Calculated gap between filled and empty levels and maximum atomic spin moment for point defects in crystals that contain cadmium

Here we list gap between filled and empty levels and maximum atomic spin moment for 8 point defects in crystals that contain cadmium. The calculations used r2SCANh and were run in VASP 6.6.1. The structures used here come from an earlier relaxation with PBEsol.

```
crystal,crystal structure,defect,gap between filled and empty levels (eV),max. spin moment of an atom (μB)
MgCdSeS,R3m,"H interstitial, cell of 29 atoms",0.36,0.1
MgCdSn2O6,R3,25% Al,0.00,0.1
MgCdTe2,P3m1,"Mg vacancy, cell of 35 atoms",0.24,0.2
MgCdS2,P3m1,"Ag-doped, cell of 36 atoms",0.37,0.2
Al2CdSe4,spinel,3.12% As,0.49,0.2
CdS,wurtzite,"Au-doped, cell of 36 atoms",0.41,0.3
Be3CdSe3S,R3m,"Sb-doped, cell of 32 atoms",0.94,0.3
MgZn4CdO6,Pmm2,"Cu-doped, cell of 24 atoms",1.49,0.7
```

In most cases, the gap between filled and empty levels is larger where the maximum atomic spin moment is larger. This is a tendency, not a rule. One exception is the Mg vacancy in MgCdTe2. It has a larger maximum atomic spin moment than the H interstitial in MgCdSeS (0.2 μB against 0.1 μB), but its gap between filled and empty levels is smaller (0.24 eV against 0.36 eV). The largest gap between filled and empty levels belongs to Cu-doped MgZn4CdO6 (1.49 eV). The smallest gap between filled and empty levels belongs to MgCdSn2O6 with 25% Al (0.00 eV).